What follows is a set of 11 oxygen-doped crystals, with the change in volume per atom, substitution energy and distance to the site's neighbours of each worked out by calculation with SevenNet-0 in SevenNet.

| crystal | crystal structure | defect | change in volume (%) | substitution energy (eV) | mean distance to neighbours (Å) |
|---|---|---|---|---|---|
| KAuF4 | I4/mcm | O-doped, cell of 24 atoms | -0.329 | 2.621 | 1.903 |
| B13C2 | R-3m | O-doped, cell of 60 atoms | 0.295 | 0.188 | 2.030 |
| ZrN | rock salt | O-doped, cell of 32 atoms | 0.333 | -1.371 | 2.406 |
| InP | rock salt | O-doped, cell of 32 atoms | 0.370 | -1.820 | 2.764 |
| NbN | WC type | O-doped, cell of 36 atoms | -0.088 | -0.792 | 2.283 |
| TaNbC2 | P-6m2 | O-doped, cell of 32 atoms | 0.141 | -2.698 | 2.410 |
| Y2Sc3N5 | Immm | O-doped, cell of 30 atoms | -0.274 | -3.046 | 2.375 |
| ZnS | zinc blende | O-doped, cell of 32 atoms | -2.779 | -0.509 | 2.095 |
| HfTaC2 | P4/mmm | O-doped, cell of 32 atoms | 0.058 | -2.878 | 2.387 |
| Zr6CN3 | R3 | O-doped, cell of 30 atoms | -0.282 | -1.576 | 2.340 |
| Hf2Ta3NbC6 | Pm | O-doped, cell of 24 atoms | 0.393 | -2.902 | 2.373 |

The distance to the site's neighbours and the substitution energy pull in opposite directions for most of these crystals, a larger distance to the site's neighbours generally coming with a lower substitution energy. The comparison of O-doped InP with O-doped Y2Sc3N5 goes against the trend. With 2.764 Å to 2.375 Å, O-doped InP has the larger distance to the site's neighbours, but with -1.820 eV to -3.046 eV, its substitution energy is the higher of the two. The 3 crystals that contain tantalum have a mean substitution energy of -2.826 eV, against -0.788 eV for the rest. For substitution energy, O-doped KAuF4 sits at the upper end of the table with 2.621 eV and O-doped Y2Sc3N5 at the lower end with -3.046 eV. The defects here are neutral, and their energies refer to atoms exchanged with the pure elements.